This table lists surface energy, mean nearest-neighbour distance, density of states near the Fermi level and maximum atomic spin moment for 8 films with (0001) faces, all calculated with PBEsol in VASP.

```
crystal         crystal structure    film  surface energy (J/m²)  mean nearest-neighbour distance (Å)  DOS within 0.2 eV of the Fermi level (states/eV per atom)  max. spin moment of an atom (μB)
Sm(0001)                      hcp   5.9 Å                    0.7                                 3.57                                                       9.39                             5.733
Tb(0001)                      hcp   5.6 Å                    1.0                                 3.31                                                       7.45                             5.829
LiFe6Ge4(0001)               R-3m   6.4 Å                    1.8                                 2.46                                                       0.81                             1.896
Mn3Ge(0001)              P6_3/mmc   4.1 Å                    2.0                                 2.35                                                       1.02                             0.895
Co(0001)                 P6_3/mmc  13.9 Å                    2.5                                 2.41                                                       0.87                             1.666
Fe3Ni2(0001)                 R-3m  12.1 Å                    2.6                                 2.34                                                       1.27                             3.014
MnFe2(0001)                 P-3m1   4.8 Å                    2.9                                 2.23                                                       1.04                             2.679
Fe3Mo(0001)              P6_3/mmc   8.1 Å                    2.9                                 2.44                                                       1.11                             1.388
```

- Crystals with a higher surface energy mostly have a smaller mean nearest-neighbour distance.
- One exception is Fe3Mo(0001) against Mn3Ge(0001): Fe3Mo(0001) has the higher surface energy (2.9 J/m² versus 2.0 J/m²), but its mean nearest-neighbour distance is larger, 2.44 Å versus 2.35 Å.
- The largest mean nearest-neighbour distance in the table belongs to Sm(0001), at 3.57 Å, and the smallest to MnFe2(0001), at 2.23 Å.